### Calculated Young's modulus, elastic constant C13, elastic constant C11 and maximum zone-centre phonon frequency without LO shift of crystals that contain copper

The table below lists 14 crystals that contain copper with their Young's modulus, elastic constant C13, elastic constant C11 and maximum zone-centre phonon frequency without LO shift, all calculated with PET-OMAD-S in UPET.

```
crystal     structure  Young's modulus (GPa)  C13 (GPa)  C11 (GPa)  max. phonon at Γ, no LO shift (cm⁻¹)
CuPN2           I-42d                  253.3      174.7      299.8                                 959.3
CuScO2       P6_3/mmc                   85.4      103.0      202.3                                 739.0
CuScO2           R-3m                   89.2      102.8      202.5                                 687.4
LaCuO2           R-3m                   49.7       83.9      147.3                                 626.0
CuSiP2          I-42d                   47.1       87.1      112.9                                 462.6
Mg2CuAsP         P3m1                   60.9       45.5      102.3                                 368.0
Sc2ZnCuSi4      P-4m2                  162.0       60.3      180.8                                 366.2
Ta2Al5Cu       P4/mmm                  196.0       64.2      202.3                                 346.2
ZnAl4Cu          I422                   94.4       65.4      143.8                                 304.3
MgCu2GeSe4        I-4                   61.0       52.8       79.4                                 289.2
InCuPd2         P-6m2                   86.4      124.8      141.9                                 234.3
CuAg             R-3m                  112.6       92.0      200.6                                 221.0
Cu3SbTe4        I-42m                   46.5       46.9       71.3                                 187.0
InCuAu2Sn        P3m1                   40.4       63.9      118.6                                 167.8
```

For the Young's modulus, the range runs from 40.4 GPa for InCuAu2Sn up to 253.3 GPa for CuPN2. There is a tendency for a higher Young's modulus to come with a higher elastic constant C11, with some exceptions. One exception is Sc2ZnCuSi4 compared with CuScO2 (R-3m): Sc2ZnCuSi4 has the higher Young's modulus of the two (162.0 GPa against 89.2 GPa), yet its elastic constant C11 is lower (180.8 GPa against 202.5 GPa).